Films that contain carbon: band gap, surface energy relative to the bulk and H2 and electron affinity

In the following table I have gathered the band gap, surface energy relative to the bulk and H2 and electron affinity of 6 films that contain carbon, which were obtained from PBEsol calculations carried out in GPAW.

| crystal | crystal structure | film | band gap (eV) | surface energy against bulk and H2 (J/m²) | electron affinity (eV) |
|---|---|---|---|---|---|
| SiC(11-20) | wurtzite | 4.6 Å, H-capped | 3.493 | 0.001 | 1.991 |
| GeSiC2(100) | P-4m2 | 7.9 Å, H-capped | 2.008 | -0.202 | 2.747 |
| SnC(10-10) | P6_3mc | 12.3 Å, H-capped | 1.527 | -0.168 | 2.909 |
| Ge2SnC3(010) | Imm2 | 15.0 Å, H-capped | 1.496 | -0.250 | 2.742 |
| Si3Ge2C(100) | I-4m2 | 7.3 Å, H-capped | 0.352 | -0.205 | 3.706 |
| Si5C(100) | I-4m2 | 5.4 Å, H-capped | 0.202 | -0.216 | 3.896 |

Of all the crystals in the table, SiC(11-20) has the highest surface energy relative to the bulk and H2 at 0.001 J/m², while Ge2SnC3(010) has the lowest surface energy relative to the bulk and H2 at -0.250 J/m². There is a tendency in the table for a larger band gap to go together with a higher surface energy relative to the bulk and H2, even if not every crystal fits it.

An example that breaks the trend is GeSiC2(100), whose band gap of 2.008 eV is larger than the 1.527 eV of SnC(10-10), but whose surface energy relative to the bulk and H2 of -0.202 J/m² is lower than the -0.168 J/m² of SnC(10-10). The mean surface energy relative to the bulk and H2 of the other crystals is -0.128 J/m², while the 3 that contain germanium reach a mean of -0.219 J/m².